**Band gap, ionisation energy and electron affinity of films that contain fluorine**

Listed are 6 films that contain fluorine with their band gap, ionisation energy and electron affinity, as calculated with PBEsol in GPAW. Structures had previously been relaxed with LDA.

```
crystal          crystal structure                    film  band gap (eV)  ionisation energy (eV)  electron affinity (eV)
Na2YTlF8(11-20)                  –  8 Å, Tl at the surface          3.600                    7.75                     4.2
PbClF(100)                  P4/nmm                  10.0 Å          3.367                    6.23                     2.9
Na2YSbF8(11-20)                  –  8 Å, Sb at the surface          4.737                    6.48                     1.7
Na2YScF8(11-20)                  –  8 Å, Sc at the surface          6.539                    8.15                     1.6
CaF2(311)                 fluorite                   9.7 Å          5.983                    7.38                     1.4
NaYF4(11-20)                     –   8 Å, Y at the surface          6.158                    7.38                     1.2
```

The largest electron affinity, 4.2 eV, belongs to Na2YTlF8(11-20), the smallest, 1.2 eV, to NaYF4(11-20). A larger electron affinity tends to go with a smaller band gap. The tendency does not hold for Na2YTlF8(11-20) and PbClF(100): the electron affinity of Na2YTlF8(11-20) is larger (4.2 eV against 2.9 eV), while its band gap is larger (3.600 eV against 3.367 eV).